The following table contains the ionisation energy and band gap of 9 films with (001) faces that contain oxygen. These values were obtained by calculation with PBE, run in GPAW 26.7.0.

```
crystal      crystal structure    film  ionisation energy (eV)  band gap (eV)
KClO4(001)                Pnma  11.2 Å                   7.341           5.51
TaAlO4(001)               C2/m  18.6 Å                   6.853           3.82
HfSnO4(001)               P2/c   7.9 Å                   5.944           2.15
ZrHfO4(001)             P2_1/c  10.8 Å                   6.499           3.53
NbNO(001)               P2_1/c   5.1 Å                   6.472           1.62
TiO2(001)               rutile   4.5 Å                   5.431           1.37
ScInO3(001)               C2/m   6.6 Å                   6.439           2.51
ZrSnO4(001)           I4_1/amd   3.4 Å                   6.394           0.90
Ag2SO4(001)               Fddd   9.2 Å                   6.377           1.48
```

The ionisation energy ranged from 5.431 eV for TiO2(001) to 7.341 eV for KClO4(001). On the whole, where the band gap was larger, the ionisation energy was higher too. Compared with ZrSnO4(001), HfSnO4(001) had a larger band gap, 2.15 eV against 0.90 eV, and yet a lower ionisation energy, 5.944 eV against 6.394 eV, contrary to the tendency.